**The density, lattice parameter c and mean nearest-neighbour distance of crystals of space group P6_222 that contain germanium**

Calculations with PBEsol in the unnamed plane-wave code supplied the density, lattice parameter c and mean nearest-neighbour distance for the 8 crystals of space group P6_222 that contain germanium listed here. The column for mean atomic mass stands apart from the others, since it is obtained from the formula alone.

```json
[
  {"crystal": "GeS2", "density (g/cm³)": 2.63, "c (Å)": 7.060, "mean atomic mass (u)": 45.58, "mean nearest-neighbour distance (Å)": 2.2412},
  {"crystal": "TaGe2", "density (g/cm³)": 11.42, "c (Å)": 6.731, "mean atomic mass (u)": 108.74, "mean nearest-neighbour distance (Å)": 2.6528},
  {"crystal": "GeO2", "density (g/cm³)": 3.52, "c (Å)": 5.899, "mean atomic mass (u)": 34.88, "mean nearest-neighbour distance (Å)": 1.7384},
  {"crystal": "TiGe2", "density (g/cm³)": 6.91, "c (Å)": 6.763, "mean atomic mass (u)": 64.38, "mean nearest-neighbour distance (Å)": 2.6574},
  {"crystal": "NbGe2", "density (g/cm³)": 8.31, "c (Å)": 6.753, "mean atomic mass (u)": 79.39, "mean nearest-neighbour distance (Å)": 2.6587},
  {"crystal": "WGe2", "density (g/cm³)": 12.20, "c (Å)": 6.762, "mean atomic mass (u)": 109.70, "mean nearest-neighbour distance (Å)": 2.6434},
  {"crystal": "GeSe2", "density (g/cm³)": 3.74, "c (Å)": 7.401, "mean atomic mass (u)": 76.86, "mean nearest-neighbour distance (Å)": 2.3906},
  {"crystal": "VGe2", "density (g/cm³)": 7.64, "c (Å)": 6.544, "mean atomic mass (u)": 65.40, "mean nearest-neighbour distance (Å)": 2.5759}
]
```

Read row by row, the table suggests that the mean nearest-neighbour distance mostly follows the density upward. The trend fails for WGe2 against TiGe2: WGe2 leads in density (12.20 g/cm³ against 6.91 g/cm³), but its mean nearest-neighbour distance is smaller (2.6434 Å against 2.6574 Å). The mean nearest-neighbour distance ranges from 1.7384 Å for GeO2 to 2.6587 Å for NbGe2.